**Comparison of outward shift of the neighbours and maximum shift of a host atom across point defects in crystals that contain sulfur**

The table lists the outward shift of the neighbours and maximum shift of a host atom of 9 point defects in crystals that contain sulfur, calculated with GFN1-xTB in tblite 0.8.0.

| crystal | crystal structure | defect | mean outward shift of neighbours (Å) | max. shift of a host atom (Å) |
|---|---|---|---|---|
| W2Mo2Se5S3 | P3m1 | Se-on-W antisite (next to 3 S and 3 Se), cell of 36 atoms | 0.06 | 0.17 |
| NbW2S6 | – | S-on-W antisite (site 1 of 2), sheet, cell of 27 atoms | 0.04 | 0.12 |
| WMoS4 | P-3m1 | Mo-on-W antisite, cell of 48 atoms | 0.03 | 0.03 |
| W3MoS8 | P-6m2 | W vacancy (site 1 of 2), cell of 47 atoms | 0.02 | 0.10 |
| WSeS | Cm | W vacancy (next to 1 S and 5 Se), cell of 23 atoms | -0.01 | 0.50 |
| W2Se3S | P3m1 | S-on-Se antisite (site 3 of 3), cell of 24 atoms | -0.02 | 0.02 |
| NbWMo2S8 | Pmm2 | W-on-Mo antisite (site 2 of 2), cell of 24 atoms | -0.03 | 0.04 |
| NbW3S8 | P-6m2 | S vacancy (site 2 of 4), cell of 35 atoms | -0.09 | 0.11 |
| NbMoS4 | P-6m2 | S vacancy (next to 3 Nb), cell of 23 atoms | -0.17 | 0.19 |

Within this set, the maximum shift of a host atom does not follow the outward shift of the neighbours in any recognizable way.